# Films that contain nitrogen: surface energy and mean nearest-neighbour distance

For 10 films that contain nitrogen we calculated the surface energy and mean nearest-neighbour distance with PBEsol, using VASP 6.6.1, and collected the results in the table below.

```
crystal         crystal structure    film  surface energy (J/m²)  mean nearest-neighbour distance (Å)
ScInN2(11-20)                R-3m   6.5 Å                   2.10                                2.119
YSc4N5(100)                  I4/m  10.8 Å                   1.72                                2.146
ScN(001)                rock salt   6.7 Å                   1.35                                2.182
B2AsN(010)                   C2/m   4.0 Å                   1.45                                1.541
KCSN(010)                    Pbcm  16.4 Å                   0.18                                1.719
Ti4CN(100)                  I-4m2   6.2 Å                   2.06                                2.033
MgAgN(010)                   Pnma   3.6 Å                   0.94                                2.112
HfNb2CN2(001)                Immm   4.7 Å                   2.56                                2.155
YScAlN3(11-20)               P3m1   6.4 Å                   2.05                                2.004
NbVN2(11-20)                P-6m2   7.2 Å                   2.83                                1.999
```

Within this set, there is no clear link between mean nearest-neighbour distance and surface energy. With mean nearest-neighbour distances of 2.119 Å and 2.112 Å, ScInN2(11-20) and MgAgN(010) are nearly alike in this respect. Their surface energies, however, are 2.10 J/m² and 0.94 J/m².